Calculated longitudinal speed of sound, Poisson's ratio and transverse speed of sound of crystals that contain silicon

For 8 crystals that contain silicon, the longitudinal speed of sound, Poisson's ratio and transverse speed of sound were calculated with Tersoff, using LAMMPS 22 Jul 2025. The results are given in the table below.

```
crystal    structure  longitudinal speed of sound (km/s)  Poisson's ratio  transverse speed of sound (km/s)
SiC      zinc blende                               12.04            0.181                              7.51
SiGe3          P-4m2                                5.82            0.213                              3.51
SiGe              Pm                                6.40            0.233                              3.78
SiGe            Pmm2                                6.39            0.234                              3.77
SiGe            Imm2                                6.39            0.235                              3.76
Si9Ge             Cm                                7.88            0.267                              4.45
Si11Ge            Cm                                7.97            0.268                              4.49
Si5Ge3          Amm2                                6.38            0.281                              3.52
```

The highest Poisson's ratio in the table belongs to Si5Ge3 (0.281), and the lowest belongs to SiC (0.181). The transverse speed of sound does not follow the Poisson's ratio in any clear way across this set.